Using PBEsol in VASP, we obtained the mean nearest-neighbour distance and work function of 9 films that contain arsenic. The table shows them.

| crystal | crystal structure | film | mean nearest-neighbour distance (Å) | work function (eV) |
|---|---|---|---|---|
| ZrNi4As2(001) | P4_2/mnm | 5.6 Å | 2.362 | 4.54 |
| Y2Al3As2(001) | – | 14 Å, As at the surface | 2.727 | 3.68 |
| BaRu2As2(101) | – | 8 Å, As at the surface | 2.587 | 4.23 |
| CaMnFeAs2(100) | I-4m2 | 5.7 Å | 2.466 | 3.76 |
| BaPdAs(11-20) | P-6m2 | 6.5 Å | 2.721 | 3.21 |
| NbMoAs2(11-20) | P-6m2 | 4.8 Å | 2.466 | 4.34 |
| Sr2AgPtAs2(11-20) | P-6m2 | 6.5 Å | 2.669 | 3.84 |
| CaCo2AsP(101) | – | 7 Å, P at the surface | 2.318 | 4.51 |
| CoNiAs2(11-20) | – | 7 Å, Co at the surface | 2.291 | 5.04 |

The work function ranges from 3.21 eV for BaPdAs(11-20) to 5.04 eV for CoNiAs2(11-20). Mean nearest-neighbour distance and work function mostly run in opposite directions. A larger mean nearest-neighbour distance usually comes with a smaller work function. Compare BaRu2As2(101) with CaMnFeAs2(100). The mean nearest-neighbour distance of BaRu2As2(101) is larger, at 2.587 Å against 2.466 Å. But its work function is larger, at 4.23 eV against 3.76 eV.